The table lists outward shift of the neighbours and density of states near the Fermi level for 10 point defects in crystals that contain copper, calculated with r2SCAN in VASP.

```
crystal    crystal structure                                      defect  mean outward shift of neighbours (Å)  DOS within 0.4 eV of the Fermi level (states/eV per atom)
SrCuSb              P6_3/mmc         Sb-on-Cu antisite, cell of 24 atoms                                 0.337                                                        0.2
Ga2Cu                 P4/mmm                Ga vacancy, cell of 23 atoms                                -0.048                                                        0.3
Cu                       hcp                Cu vacancy, cell of 35 atoms                                -0.026                                                        0.3
Al8CuPtW2             P4/mmm         Pt-on-Al antisite, cell of 24 atoms                                -0.050                                                        0.3
Al5Cu                  P-3m1  Al vacancy (site 2 of 3), cell of 23 atoms                                -0.022                                                        0.3
MgCuSi                 P-62m                Mg vacancy, cell of 26 atoms                                -0.046                                                        0.4
Al4CuRu                 I422         Ru-on-Cu antisite, cell of 24 atoms                                 0.004                                                        0.5
CuPt                    R-3m                Pt vacancy, cell of 31 atoms                                -0.052                                                        0.5
AlCoCu                  P3m1                Cu vacancy, cell of 26 atoms                                -0.014                                                        0.5
KCu4Se3               P4/mmm                 K vacancy, cell of 31 atoms                                 0.011                                                        0.5
```

The Sb-on-Cu antisite in SrCuSb has the largest outward shift of the neighbours (0.337 Å), the Pt vacancy in CuPt the smallest outward shift of the neighbours (-0.052 Å). Across the table, density of states near the Fermi level and outward shift of the neighbours vary without a clear relation.